I calculated the band gaps of 12 crystals of three elements with HSE06@PBE in GPAW, and the table below lists the results. I used structures relaxed with PBE as input for these calculations. The mean atomic mass is determined by the formula and is not a computed result.

| crystal | structure | band gap (eV) | mean atomic mass (u) |
|---|---|---|---|
| Hf3SnO8 | Cmmm | 4.484 | 65 |
| MgZnCl4 | I4_1/amd | 2.840 | 39 |
| YAuO2 | P6_3/mmc | 3.533 | 79 |
| AlGa2P3 | Cmc2_1 | 2.361 | 43 |
| AlBiO3 | R-3c | 3.580 | 57 |
| OsTeSe | Pmn2_1 | 1.176 | 132 |
| K3NbO8 | I-42m | 5.101 | 28 |
| SrMgCl4 | P4/mmm | 4.412 | 42 |
| Cd4TeSe3 | Cm | 1.066 | 102 |
| In4AsP3 | Amm2 | 0.753 | 78 |
| Hf2As2S | P-3m1 | 0.722 | 108 |
| Ga4As3P | Cm | 1.204 | 67 |

The band gap ranges from 0.722 eV for Hf2As2S to 5.101 eV for K3NbO8. I see the band gap and the mean atomic mass moving in opposite directions in most cases: a crystal with a larger band gap usually has a lower mean atomic mass.

Compare Hf3SnO8 with MgZnCl4: the first has the larger band gap (4.484 eV against 2.840 eV) and still the higher mean atomic mass (65 u against 39 u). The 4 crystals that contain oxygen have a mean band gap of 4.175 eV, the others one of 1.817 eV.